Project table of films with (10-10) faces that contain copper with work function and density of states near the Fermi level

The table below lists the work function and density of states near the Fermi level of 9 films with (10-10) faces that contain copper, all calculated with PBE in GPAW. We did not relax the structures again here. They come from an earlier relaxation with PBEsol.

| crystal | crystal structure | film | work function (eV) | DOS within 0.2 eV of the Fermi level (states/eV per atom) |
|---|---|---|---|---|
| CoCu(10-10) | P-3m1 | 8.6 Å | 4.13 | 0.684 |
| Al9Cu7Ag2(10-10) | – | 7 Å, Ag at the surface | 4.29 | 0.302 |
| Al9Ni2Cu7(10-10) | – | 7 Å, Ni at the surface | 4.29 | 0.354 |
| Al2CuIr(10-10) | P6_3mc | 10.8 Å | 4.17 | 0.336 |
| TaCu(10-10) | R-3m | 6.4 Å | 4.57 | 0.954 |
| Al3Cu(10-10) | P-3m1 | 7.3 Å | 3.88 | 0.313 |
| Al9Cu7Ru2(10-10) | – | 7 Å, Ru at the surface | 4.19 | 0.442 |
| AlCu(10-10) | R-3m | 5.6 Å | 4.29 | 0.364 |
| LiCdCu2(10-10) | P6_3/mmc | 7.3 Å | 4.07 | 0.383 |

As far as this table goes, the density of states near the Fermi level and the work function are not related in any obvious way. No crystal in the table has a work function above that of TaCu(10-10) (4.57 eV) or below that of Al3Cu(10-10) (3.88 eV).